Using UPET with PET-OMAD-S, the elastic constant C11, elastic constant C13 and shear modulus were calculated for 19 crystals that contain sulfur, and the results are gathered in the table.

| crystal | structure | C11 (GPa) | C13 (GPa) | shear modulus (GPa) |
|---|---|---|---|---|
| SO2 | P4_32_12 | 7 | 2.2 | 3.2 |
| Hg4Se3S | P-4m2 | 77 | 47.0 | 13.6 |
| Hg2SeS | P3m1 | 72 | 39.5 | 13.7 |
| Cd6TeSe2S3 | P31m | 73 | 39.0 | 14.7 |
| Cd5Te2Se2S | R3m | 71 | 32.4 | 14.9 |
| Ag3PS4 | I-42m | 79 | 56.4 | 15.1 |
| Mg3BeSeS3 | R3m | 82 | 39.8 | 17.5 |
| CuS | wurtzite | 110 | 76.1 | 18.1 |
| MgZnCd2S4 | P3m1 | 87 | 43.3 | 19.4 |
| MgZn2CdS4 | I-42m | 83 | 56.9 | 23.7 |
| Mg2Zn3SeS4 | R3m | 104 | 40.7 | 23.9 |
| BaPb3Se2S2 | R-3m | 80 | 38.4 | 24.2 |
| Zn6Te2SeS3 | P31m | 102 | 35.1 | 27.6 |
| Mg2Cd6Se5S3 | R3m | 114 | 50.6 | 34.1 |
| Mg2SnS3 | P-3m1 | 116 | 46.4 | 41.3 |
| Re3P2S3 | P-62m | 327 | 120.2 | 68.1 |
| ScNbCS | R3m | 288 | 106.3 | 96.4 |
| HfS | WC type | 257 | 103.8 | 105.9 |
| HfTi7S8 | P-6m2 | 238 | 89.9 | 106.5 |

Among these crystals, Re3P2S3 has the highest elastic constant C11 at 327 GPa, while SO2 has the lowest at 7 GPa. There is a general trend for the shear modulus to be higher where the elastic constant C11 is higher. Not every crystal follows this pattern. Compare CuS and BaPb3Se2S2, whose elastic constant C11 values are 110 GPa and 80 GPa, respectively. Although the elastic constant C11 of CuS is higher, its shear modulus (18.1 GPa) is lower than that of BaPb3Se2S2 (24.2 GPa).